## Densities of states near the Fermi level of crystals that contain hafnium

The following table contains calculated densities of states near the Fermi level for 6 crystals that contain hafnium. The calculations used vdW-DF2 as implemented in SIESTA. Structural relaxation preceded these calculations and was performed with PBE+D3(BJ). Values of the mean atomic mass were not calculated but follow from the composition stated in the formula.

```
crystal           DOS within 0.2 eV of the Fermi level (states/eV per atom)  mean atomic mass (u)
HfTiSe3S (P3m1)                                                       0.132                    83
ZrHfNbTe6 (P3m1)                                                      0.491                   125
ZrHf2Te3Se3 (Cm)                                                      0.176                   119
ZrHfNbS6 (P3m1)                                                       0.293                    62
ZrHfNbSe6 (P3m1)                                                      0.334                    93
HfTeSe (P3m1)                                                         0.182                   128
```

ZrHfNbTe6 has the highest density of states near the Fermi level in the table, 0.491 states/eV per atom. The lowest value, 0.132 states/eV per atom, belongs to HfTiSe3S. For these crystals, the density of states near the Fermi level and the mean atomic mass appear unrelated. The series ZrHfNbS6 0.293 states/eV per atom, ZrHfNbSe6 0.334 states/eV per atom, ZrHfNbTe6 0.491 states/eV per atom replaces one element by heavier members of its group, and the density of states near the Fermi level grows at each step. Among the crystals, the 3 that contain niobium average 0.373 states/eV per atom in density of states near the Fermi level, against 0.163 states/eV per atom for the remainder.